Below are 15 crystals that contain silicon. Their volume per atom and effective hole mass come from PBEsol calculations carried out in the unnamed code.

| crystal | volume per atom (Å³) | hole mass (mₑ) |
|---|---|---|
| Mg2SiO4 (P-3m1) | 10.5 | 3.1 |
| ZnSi2SnO7 (C2) | 11.3 | 1.9 |
| TiSiO4 (P2_1/c) | 9.0 | 1.7 |
| ZrSiGeSnO8 (Imm2) | 10.6 | 1.6 |
| Ge2SiN4 (P2_1/m) | 11.7 | 1.3 |
| MgCd3SiSnO8 (R3m) | 12.2 | 1.3 |
| HfTiSi4N8 (Pm) | 11.8 | 1.3 |
| HfSi4CN8 (Pm) | 10.7 | 1.2 |
| SnSiO3 (P2/c) | 13.3 | 1.2 |
| KAgSiO3 (C2/c) | 14.1 | 1.2 |
| ZrHfSi2Se8 (I-4m2) | 24.2 | 0.8 |
| Si4GeC5 (R3m) | 10.6 | 0.5 |
| Si8SnC3 (Cm) | 15.5 | 0.3 |
| Si7Ge (Pmm2) | 20.3 | 0.2 |
| SiGe5 (Imm2) | 22.3 | 0.1 |

A larger effective hole mass tends to go with a smaller volume per atom in this table. For MgCd3SiSnO8 and Si4GeC5, the effective hole mass is 1.3 mₑ and 0.5 mₑ, and the volume per atom is 12.2 Å³ and 10.6 Å³. Here the crystal with the larger effective hole mass has the larger volume per atom, against the tendency. Of the crystals listed, 7 contain oxygen. Their mean effective hole mass is 1.7 mₑ, compared with 0.7 mₑ for the others.